In the table, 6 crystals that contain bismuth are given with their elastic constant C12, density and elastic constant C11, which were obtained from WC calculations in SIESTA 5.4.2.

```
crystal	structure	C12 (GPa)	density (g/cm³)	C11 (GPa)
Cs2AgBiBr6	Fm-3m	15.52	5.0	51.05
Si3Bi4	P-43m	33.20	7.0	60.21
Cs2AuBiBr6	P4/mmm	11.85	5.3	62.89
AlGaBi2	P3m1	31.46	6.6	74.64
InBi	P4/nmm	41.72	9.0	61.69
AlBiO3	R-3c	176.55	8.7	296.85
```

Crystals with a higher elastic constant C12 tend to have a higher density as well. An exception is found for Cs2AgBiBr6 and Cs2AuBiBr6: the elastic constant C12 of Cs2AgBiBr6 is higher (15.52 GPa against 11.85 GPa), yet its density is lower (5.0 g/cm³ against 5.3 g/cm³). For InBi, a density of 9.0 g/cm³ is calculated, which is the highest in the table. The lowest density is that of Cs2AgBiBr6, 5.0 g/cm³.